I calculated the Poisson's ratio and elastic constant C13 of 10 crystals of space group R-3m that contain sulfur with MACE-MPA-0, running MACE 0.3.16, and set out the values in the table below.

| crystal | Poisson's ratio | C13 (GPa) |
|---|---|---|
| LiMnS2 | 0.21 | 18.3 |
| LiInS2 | 0.24 | 23.0 |
| NaSbS2 | 0.26 | 25.5 |
| SrMgS2 | 0.26 | 33.1 |
| BaMgS2 | 0.33 | 34.6 |
| CaMgS2 | 0.24 | 37.9 |
| GaCuS2 | 0.37 | 43.7 |
| Sn2SeS | 0.33 | 44.3 |
| Cd4SnS5 | 0.33 | 51.9 |
| MnCoS2 | 0.32 | 63.4 |

A higher Poisson's ratio goes, in most cases, with a higher elastic constant C13. Consider GaCuS2 and MnCoS2. The Poisson's ratio is 0.37 for GaCuS2 and 0.32 for MnCoS2, so GaCuS2 has the higher Poisson's ratio. Its elastic constant C13, however, is lower: 43.7 GPa, as against 63.4 GPa. Likewise, NaSbS2 has a higher Poisson's ratio than CaMgS2, at 0.26 against 0.24, while its elastic constant C13 of 25.5 GPa is nonetheless lower than the value of 37.9 GPa for CaMgS2. Along CaMgS2 37.9 GPa, SrMgS2 33.1 GPa, BaMgS2 34.6 GPa, with one element replaced by the next one down its group each time, the elastic constant C13 does not move in one direction only. No crystal in the table exceeds MnCoS2 in elastic constant C13 (63.4 GPa), and none falls below LiMnS2 (18.3 GPa).